Using VASP 6.6.1, the formation energy and band gap on the k-point mesh were calculated at the PBE+U level for 10 crystals that contain oxygen, and the values are summarised in the following table. Zero stands for any gap under 0.1 eV.

| crystal | structure | formation energy (eV/atom) | gap on the k-point mesh (eV) |
|---|---|---|---|
| HoV2InO8 | P4/nnc | -2.605 | 1.41 |
| SrV7O12 | R-3 | -2.530 | 0.68 |
| Ca3CoNiO6 | R-3c | -2.391 | 1.33 |
| Er2Mn3Sb3O14 | C2/m | -2.479 | 1.24 |
| Cs3RbFeO3 | P-1 | -1.407 | 1.35 |
| CaLaCo3O7 | P2_1 | -2.174 | 1.29 |
| ScVFe2O6 | Cmc2_1 | -2.402 | 2.08 |
| Tb2VMnO6 | P2_1/c | -3.174 | 1.34 |
| CrAgSbO4 | Imma | -1.569 | 0.20 |
| Mg6MnCoO8 | P4/mmm | -2.696 | 0.93 |

Cs3RbFeO3 shows the highest formation energy (-1.407 eV/atom) and Tb2VMnO6 the lowest (-3.174 eV/atom). Within this set, the formation energy does not vary with the band gap on the k-point mesh in any systematic way. Separating the table into the 3 crystals that contain manganese and the others gives mean formation energies of -2.783 eV/atom and -2.154 eV/atom respectively.